We tabulate the density, formation energy and volume per atom for 11 crystals of three elements. Every entry was calculated. The method is LDA, and the program is SIESTA 5.4.2.

\begin{tabular}{lrrr}
\hline
crystal & density (g/cm³) & formation energy (eV/atom) & volume per atom (Å³) \\
\hline
MgZnTe2 (P3m1) & 4.7 & -0.52 & 30.3 \\
CdPb4Se5 (I4/mmm) & 8.2 & -0.55 & 27.0 \\
InAlSb2 (R-3m) & 6.4 & -0.02 & 25.1 \\
ZrSeS (P3m1) & 5.0 & -1.61 & 22.4 \\
CaAgAs (P6\_3/mmc) & 5.9 & -0.82 & 21.0 \\
HfTiSe4 (Pc) & 7.2 & -1.11 & 20.7 \\
Zn3CdS4 (P-43m) & 4.5 & -0.77 & 20.2 \\
AlTlF4 (P4/mmm) & 6.4 & -3.27 & 13.3 \\
Ga3AlN4 (Cm) & 5.5 & -1.20 & 10.9 \\
Sc2AlN3 (P-3m1) & 4.4 & -2.28 & 10.0 \\
TiWN2 (Pmm2) & 11.3 & -1.69 & 9.6 \\
\hline
\end{tabular}

Knowing the formation energy does not help to predict the density for these crystals. The density ranges from 4.4 g/cm³ to 11.3 g/cm³. The low end is Sc2AlN3. The high end is TiWN2.